### Crystals that contain tellurium: elastic constant C11 and density

Values of elastic constant C11 and density were computed with rVV10 in the unnamed plane-wave code for 10 crystals that contain tellurium. They are listed below.

```
crystal      structure  C11 (GPa)  density (g/cm³)
Bi5SbTe7Se2       P3m1      70.61             7.15
Sc2SnTe4          R-3m      65.52             5.38
ReTe2         P6_3/mmc      72.88             8.95
Sc2PbTe4          R-3m      64.53             5.94
SiSbTe3            R-3      61.20             5.31
Sc2GeTe4          R-3m      71.87             5.30
MnGeTe3            R-3      77.82             5.95
PdTe2             Pa-3     100.68             7.74
GeTe               R3m      82.05             5.66
Ge4TeSe3          R-3m      88.06             5.11
```

PdTe2 has the highest elastic constant C11 (100.68 GPa) and SiSbTe3 the lowest (61.20 GPa). No clear relation between the elastic constant C11 and the density can be seen in this table. ReTe2 and Sc2GeTe4 differ little in elastic constant C11 (72.88 GPa against 71.87 GPa) but clearly in density (8.95 g/cm³ against 5.30 g/cm³). The mean elastic constant C11 is 67.31 GPa for the 3 crystals that contain scandium and 79.04 GPa for all other crystals in the table. For Sc2GeTe4 71.87 GPa, Sc2SnTe4 65.52 GPa, Sc2PbTe4 64.53 GPa, where only one element changes down its group, the elastic constant C11 becomes smaller at every step.